**Calculated densities of states near the Fermi level for a set of crystals of space group Pmm2**

Calculations with VASP 6.6.1 at the LAK level supply the densities of states near the Fermi level of the 16 crystals of space group Pmm2 assembled in the table. All crystals were first relaxed at the PBE level, and these structures were then used throughout. Only the mean atomic mass is independent of the calculations, being determined by the formula alone.

\begin{tabular}{lrr}
\hline
crystal & DOS within 0.2 eV of the Fermi level (states/eV per atom) & mean atomic mass (u) \\
\hline
HfTi2MoSi4 & 0.526 & 60 \\
MgCuPCl & 0.218 & 39 \\
Hf3WSi4 & 0.431 & 104 \\
CoAg2Au & 0.750 & 118 \\
Mg2InAu & 0.296 & 90 \\
AgIrW2 & 0.612 & 167 \\
TaSi3SnC3 & 0.297 & 52 \\
Be3BiP & 0.144 & 53 \\
VSnPbC & 0.485 & 97 \\
IrRu3 & 0.820 & 124 \\
GaInSbN & 0.276 & 80 \\
Si3GeSnC3 & 0.140 & 39 \\
TaVSnC & 0.495 & 91 \\
Zr2TiTaSi4 & 0.488 & 65 \\
HfTa3Si4 & 0.373 & 104 \\
CuAg5Sn2 & 0.260 & 105 \\
\hline
\end{tabular}

- Si3GeSnC3 has the lowest density of states near the Fermi level in the table, 0.140 states/eV per atom, whereas that of IrRu3, 0.820 states/eV per atom, is the highest.
- Taken together, the entries show the mean atomic mass growing with the density of states near the Fermi level in most cases, so that a higher density of states near the Fermi level mostly goes with a higher mean atomic mass.
- One departure from the trend concerns HfTi2MoSi4 and CuAg5Sn2. Although the density of states near the Fermi level of HfTi2MoSi4 is higher, at 0.526 states/eV per atom compared with 0.260 states/eV per atom, its mean atomic mass is lower, 60 u against 105 u.